For 13 point defects in crystals that contain silicon, the defect formation energy and gap between filled and empty levels were calculated with PBEsol in SIESTA 5.4.2 and are given in the table.

| crystal | crystal structure | defect | defect formation energy (eV) | gap between filled and empty levels (eV) |
|---|---|---|---|---|
| RuSi | P2_13 | Ru vacancy, cell of 31 atoms | 0.30 | 0.000 |
| ZnSiAs2 | I2_12_12_1 | Zn-on-Si antisite, −1% biaxial strain in the (100) plane, cell of 32 atoms | 1.31 | 0.000 |
| Si | Ia-3 | Si vacancy, cell of 31 atoms | 1.58 | 0.000 |
| ZnSiN2 | R3m | Zn-on-Si antisite, cell of 28 atoms | 1.81 | 0.000 |
| Si2P2S | Cmc2_1 | P vacancy, cell of 29 atoms | 2.44 | 0.149 |
| W2MoSi6 | C222 | W vacancy, cell of 35 atoms | 2.49 | 0.000 |
| Si5Ge | Imm2 | Si vacancy (next to 4 Si), cell of 29 atoms | 3.36 | 0.000 |
| SiGeO4 | P2_1 | O vacancy (site 1 of 4), cell of 23 atoms | 3.75 | 4.420 |
| Si3N4 | I-43d | N interstitial, cell of 29 atoms | 4.33 | 0.100 |
| Hf2SiGeO8 | I-4 | Si-on-Hf antisite (site 1 of 2), cell of 24 atoms | 5.74 | 2.500 |
| ZrHfSi2O8 | I-4m2 | O vacancy (site 2 of 2), cell of 35 atoms | 5.82 | 2.546 |
| Mg2SiO4 | Pbam | O vacancy (3-fold site), cell of 27 atoms | 6.70 | 2.213 |
| Zr2SiGeO8 | I-4 | Ge-on-Zr antisite (site 2 of 2), cell of 24 atoms | 8.46 | 1.632 |

Averaged over the 5 crystals that contain oxygen, the gap between filled and empty levels is 2.662 eV. For the remaining crystals it is 0.031 eV. On the whole, sorting by defect formation energy also sorts by gap between filled and empty levels, with some departures. An exception: the Ge-on-Zr antisite in Zr2SiGeO8, with defect formation energy 8.46 eV, has a gap between filled and empty levels of 1.632 eV, while the O vacancy in SiGeO4, with defect formation energy 3.75 eV, has 4.420 eV. So the Ge-on-Zr antisite in Zr2SiGeO8 has the higher defect formation energy, but its gap between filled and empty levels is smaller. The trend fails for the Si vacancy in Si5Ge and the P vacancy in Si2P2S as well: although the Si vacancy in Si5Ge has the higher defect formation energy of the two (3.36 eV, compared with 2.44 eV for the P vacancy in Si2P2S), its gap between filled and empty levels of 0.000 eV is smaller than the 0.149 eV of the P vacancy in Si2P2S.